# Crystals that contain selenium: mean nearest-neighbour distance, elastic constant C12 and effective electron mass

Calculations with r2SCAN in VASP supply the mean nearest-neighbour distance, elastic constant C12 and effective electron mass of 11 crystals that contain selenium, and these values make up the table below. It should be borne in mind that calculations of this kind do not show whether all of these crystals can be made. Some of them exist only on paper.

```
crystal      structure  mean nearest-neighbour distance (Å)  C12 (GPa)  electron mass (mₑ)
SeO3              R-3c                                 1.81      -0.02                0.45
CsKMgSe2         P-4m2                                 3.00      23.91                0.32
K3SeF            Pm-3m                                 2.76       9.75                0.31
AlCdCuHgSe4        I-4                                 2.47      51.45                0.07
Mg2TeSe            R3m                                 2.63      31.70                0.22
Pb3TeSeS          P3m1                                 3.08      26.60                0.16
Pb2SeS            P3m1                                 2.90      57.98                0.21
Ca2InAgSe4       I-42m                                 2.68      38.90                0.23
MgCd3Se2S2         R3m                                 2.56      43.49                0.15
Cd2TeSe           P3m1                                 2.71      37.63                0.09
Cd4TeSe2S        P-42m                                 2.63      44.67                0.10
```

The effective electron mass and the elastic constant C12 tend to move in opposite directions: where the effective electron mass is larger, the elastic constant C12 is mostly lower. One exception is Pb2SeS. Its effective electron mass of 0.21 mₑ exceeds the 0.09 mₑ of Cd2TeSe, while its elastic constant C12, at 57.98 GPa, is higher than that of Cd2TeSe, at 37.63 GPa. Ca2InAgSe4 and Pb3TeSeS provide another counterexample. With 0.23 mₑ against 0.16 mₑ, Ca2InAgSe4 has the larger effective electron mass of the two, but its elastic constant C12, 38.90 GPa, is higher than the value of 26.60 GPa for Pb3TeSeS. Averaged over the 4 crystals that contain cadmium, the elastic constant C12 is 44.31 GPa. For the remaining crystals the mean is 26.97 GPa.